### Computed band gaps across crystals of space group P-6m2

Using Quantum ESPRESSO with PBE+D3, the band gaps were calculated for 6 crystals of space group P-6m2, and the table below gives the values. Prior to the calculations reported here, each structure was relaxed with PBE+D3(BJ). The mean atomic mass follows from the chemical formula alone and is not a result of the calculations.

<table>
<tr><th>crystal</th><th>mean atomic mass (u)</th><th>band gap (eV)</th></tr>
<tr><td>In2PN</td><td>68.66</td><td>0.000</td></tr>
<tr><td>ZnSnN2</td><td>53.03</td><td>0.000</td></tr>
<tr><td>AlGa3B4P4N4</td><td>28.71</td><td>0.250</td></tr>
<tr><td>In4Se3S</td><td>91.03</td><td>0.316</td></tr>
<tr><td>Ga4Se3S</td><td>68.48</td><td>0.769</td></tr>
<tr><td>Al4Se3S</td><td>47.11</td><td>1.142</td></tr>
</table>

Comparing band gap with mean atomic mass across the table reveals no clear pattern. The band gap decreases steadily through Al4Se3S 1.142 eV, Ga4Se3S 0.769 eV, In4Se3S 0.316 eV, where a single element descends its group.